# Crystals of three elements: mean nearest-neighbour distance and formation energy

Calculations with rev-vdW-DF2, run in VASP 6.6.1, supplied the mean nearest-neighbour distance and formation energy of the 14 crystals of three elements collected in the table below. The mean atomic mass does not come from the calculations at all but simply from the composition in the formula.

| crystal | mean atomic mass (u) | mean nearest-neighbour distance (Å) | formation energy (eV/atom) |
|---|---|---|---|
| Pb2Bi2Te5 (R3m) | 163.37 | 3.0986 | -0.25 |
| Mo2Te3Se (Imm2) | 108.95 | 2.6686 | -0.35 |
| Bi2Sb2S3 (R-3m) | 108.24 | 2.8390 | -0.33 |
| HfTa3Si4 (Pm) | 104.21 | 2.5198 | -0.47 |
| WPBr (P-6m2) | 98.24 | 2.5588 | 0.10 |
| SiGeSn2 (R3m) | 84.53 | 2.5397 | 0.08 |
| Sn3Se4S2 (C2/m) | 81.79 | 2.6566 | -0.39 |
| Hg2MoO4 (C2/c) | 80.16 | 1.9234 | -1.38 |
| Hf2SnS6 (C2/m) | 74.23 | 2.5289 | -1.29 |
| W3MoS12 (P4) | 64.51 | 2.2081 | -0.42 |
| SiSn7C8 (P3m1) | 59.70 | 2.0590 | 1.00 |
| Hf2Si3C5 (R3m) | 50.13 | 1.8517 | 0.38 |
| Ge2SO (P-4m2) | 48.33 | 2.3572 | -0.39 |
| InB2N3 (C2/m) | 29.74 | 1.5647 | -0.45 |

- At one end of the range stands Pb2Bi2Te5, whose mean nearest-neighbour distance of 3.0986 Å is the largest here. At the other end is InB2N3, with 1.5647 Å.
- As a rule, crystals with a higher mean atomic mass here also have a larger mean nearest-neighbour distance, though the pattern is not without exceptions.
- The comparison between HfTa3Si4 and Sn3Se4S2 breaks the pattern. The mean atomic mass is 104.21 u for HfTa3Si4 and 81.79 u for Sn3Se4S2, but the mean nearest-neighbour distance of HfTa3Si4, 2.5198 Å, is smaller than the 2.6566 Å found for Sn3Se4S2.
- A second exception involves Hg2MoO4 and Ge2SO: Hg2MoO4 has the higher mean atomic mass, 80.16 u against 48.33 u, yet its mean nearest-neighbour distance is smaller, at 1.9234 Å compared with 2.3572 Å for Ge2SO.